The following table holds formation energy and band gap of 10 crystals that contain chlorine, as computed with optB88-vdW in CP2K.

```
crystal       structure  formation energy (eV/atom)  band gap (eV)
TaWAs2Cl2         P-6m2                       -0.13            0.0
GaInAsCl            R3m                       -0.47            1.0
AgAuTcCl6            R3                       -0.66            0.0
CdGe2Cl6          P-3m1                       -1.14            2.6
NbSbCl8            Cmmm                       -1.16            1.0
Ba2C2S2IN2Cl         Pm                       -1.21            4.0
Cs2SnBr2Cl4      I4/mmm                       -1.73            1.5
TiCl4              C2/c                       -1.87            2.2
ZrHfBr3Cl5           P1                       -2.00            2.9
LiCl             I4/mmm                       -2.03            5.6
```

The table shows the formation energy mostly running against the band gap: larger band gap, lower formation energy. CdGe2Cl6 and Cs2SnBr2Cl4 do not fit the tendency. With the larger band gap (2.6 eV against 1.5 eV), CdGe2Cl6 still has the higher formation energy (-1.14 eV/atom against -1.73 eV/atom). One more counterexample comes from Ba2C2S2IN2Cl and TiCl4. For band gap, we get 4.0 eV for Ba2C2S2IN2Cl and 2.2 eV for TiCl4. For formation energy, we get -1.21 eV/atom for Ba2C2S2IN2Cl and -1.87 eV/atom for TiCl4. So Ba2C2S2IN2Cl has the larger band gap but the higher formation energy.